Computed formation energy, density, band gap and lattice parameter a of crystals of space group I4mm that contain oxygen

The table below lists the formation energy, density, band gap and lattice parameter a of 10 crystals of space group I4mm that contain oxygen, all calculated with HSE06 in the unnamed plane-wave code.

| crystal | formation energy (eV/atom) | density (g/cm³) | band gap (eV) | a (Å) |
|---|---|---|---|---|
| BaSr3Sb2O | −1.72 | 4.89 | 1.37 | 5.010 |
| BaCa3Sb2O | −1.75 | 4.30 | 1.39 | 4.778 |
| LaBiTeO2 | −1.99 | 7.99 | 1.42 | 4.049 |
| BaSr2CaSb2O | −1.69 | 4.65 | 1.51 | 4.968 |
| SnPb3O4 | −1.11 | 7.94 | 1.96 | 5.555 |
| GePb3O4 | −1.04 | 7.91 | 2.07 | 5.451 |
| Y4Cu4Se3SO4 | −2.19 | 6.05 | 2.45 | 5.462 |
| Y4Cu4SeS3O4 | −2.20 | 5.66 | 2.60 | 5.418 |
| SrPb3O4 | −1.41 | 7.41 | 2.77 | 5.779 |
| BaPb3O4 | −1.41 | 7.53 | 2.84 | 5.811 |

BaPb3O4 has the largest lattice parameter a in the table, at 5.811 Å, while LaBiTeO2 has the smallest lattice parameter a, at 4.049 Å. A larger band gap tends to go with a larger lattice parameter a, although not in every case. This does not hold for Y4Cu4SeS3O4 and SnPb3O4. The band gap of Y4Cu4SeS3O4 is larger (2.60 eV against 1.96 eV), but its lattice parameter a of 5.418 Å is smaller than the 5.555 Å of SnPb3O4. The 4 crystals that contain lead have a mean lattice parameter a of 5.649 Å, compared with 4.947 Å for the rest.